This table collects the density, minimum optical phonon frequency, formation energy and maximum zone-centre phonon frequency without LO shift of 13 crystals that contain indium. Each value was calculated in VASP with PBEsol.

```
crystal     structure  density (g/cm³)  min. optical phonon at Γ (cm⁻¹)  formation energy (eV/atom)  max. phonon at Γ, no LO shift (cm⁻¹)
GaIn3Te4         I422            6.527                              -47                       -0.21                                 183.5
LiZnInS2        I-4m2            4.265                              -29                       -0.71                                 436.3
InAgGe2O6         R-3            5.633                               22                       -1.37                                 589.3
InTlS2       P6_3/mmc            6.820                               35                       -0.55                                 279.1
In3CuP2Te2      P-4m2            5.481                               42                       -0.20                                 303.6
Sc2InCuO4       P-6m2            5.133                               44                       -2.49                                 712.5
AlInAs2           R3m            4.757                               53                       -0.29                                 347.1
LiInSe2         I-42d            4.492                               58                       -0.84                                 348.5
LiInSe2         P-4m2            4.528                               59                       -0.83                                 357.0
InAu3           Fm-3m           16.278                               81                       -0.10                                 124.9
YScIn2N4         R-3m            6.886                               86                       -0.90                                 578.3
AlIn3N4          R-3m            7.716                               92                       -0.15                                 604.7
AlGa2InO6       P-3m1            5.858                               97                       -2.08                                 676.6
```

Of all entries, InAu3 shows the highest formation energy and Sc2InCuO4 the lowest, with values of -0.10 eV/atom and -2.49 eV/atom. A crystal with a higher formation energy usually has a lower maximum zone-centre phonon frequency without LO shift, with some exceptions. AlIn3N4 and LiInSe2 (I-42d) run against this tendency. AlIn3N4 has the higher formation energy of the two (-0.15 eV/atom and -0.84 eV/atom), while its maximum zone-centre phonon frequency without LO shift is higher (604.7 cm⁻¹ and 348.5 cm⁻¹).

A negative entry among the phonon frequencies marks an imaginary frequency. The corresponding structure cannot be stable in this arrangement.